Here we have 8 point defects in crystals that contain aluminium, and for each of them the distance to the site's neighbours, gap between filled and empty levels, change in volume per atom and maximum atomic spin moment as calculated with PBEsol. The calculations were run in VASP 6.6.1.

```
crystal    crystal structure                      defect  mean distance to neighbours (Å)  gap between filled and empty levels (eV)  change in volume (%)  max. spin moment of an atom (μB)
AlN              zinc blende                     3.7% Co                            1.933                                     0.000                   0.1                             2.616
Al3GaO6                   R3                    8.33% Sn                            2.171                                     0.000                   3.5                             0.312
Al5GaN6                 P31m   C-doped, cell of 36 atoms                            1.959                                     0.000                   1.0                             0.266
GaAl3N4                P-43m                     12.5% C                            1.952                                     0.000                   2.1                             0.297
LiAlS2                   R3m  Pb-doped, cell of 28 atoms                            2.758                                     0.021                   3.7                             0.242
AlAgS2                 I-42d  Ti-doped, cell of 32 atoms                            2.332                                     0.033                   0.6                             0.787
Cs3AlO3               P2_1/c   P-doped, cell of 28 atoms                            2.480                                     0.467                   6.4                             0.304
TaNbAl2O8                 Cm                     4.17% P                            2.361                                     0.693                   1.6                             0.280
```

Grouping by whether they contain oxygen, we find a mean gap between filled and empty levels of 0.387 eV for the 3 that do and 0.011 eV for those that do not. As a rule, though not a strict one, the crystals with a larger gap between filled and empty levels are also those with a larger distance to the site's neighbours. TaNbAl2O8 with 4.17% P does not fit this tendency: its gap between filled and empty levels is larger than that of Pb-doped LiAlS2 (0.693 eV against 0.021 eV), yet its distance to the site's neighbours is smaller (2.361 Å against 2.758 Å).